### Crystals of three elements compared by Debye temperature and elastic constant C12

Calculations with AM05, run in SIESTA, provide the Debye temperature and elastic constant C12 of the 9 crystals of three elements in the table below.

| crystal | structure | elastic Debye temperature (K) | C12 (GPa) |
|---|---|---|---|
| CaClF | P4/nmm | 390.72 | 30 |
| YAlN2 | R-3m | 666.35 | 130 |
| Cs2CrF6 | Fm-3m | 132.41 | 11 |
| MoSiAs | P4/nmm | 474.81 | 154 |
| SrTiO3 | cubic perovskite | 701.32 | 103 |
| GeSn2S3 | P-3m1 | 320.64 | 28 |
| LiAlSn | half-Heusler | 351.20 | 29 |
| Zn2TeSe | P3m1 | 235.77 | 47 |
| Ta3MoC4 | Pm-3m | 618.62 | 131 |

Of all entries, MoSiAs has the highest elastic constant C12, at 154 GPa, and Cs2CrF6 the lowest elastic constant C12, at 11 GPa. In most cases, a crystal with a higher Debye temperature also shows a higher elastic constant C12. SrTiO3 runs against this tendency: its Debye temperature is higher than that of MoSiAs (701.32 K against 474.81 K), yet its elastic constant C12 is lower (103 GPa against 154 GPa).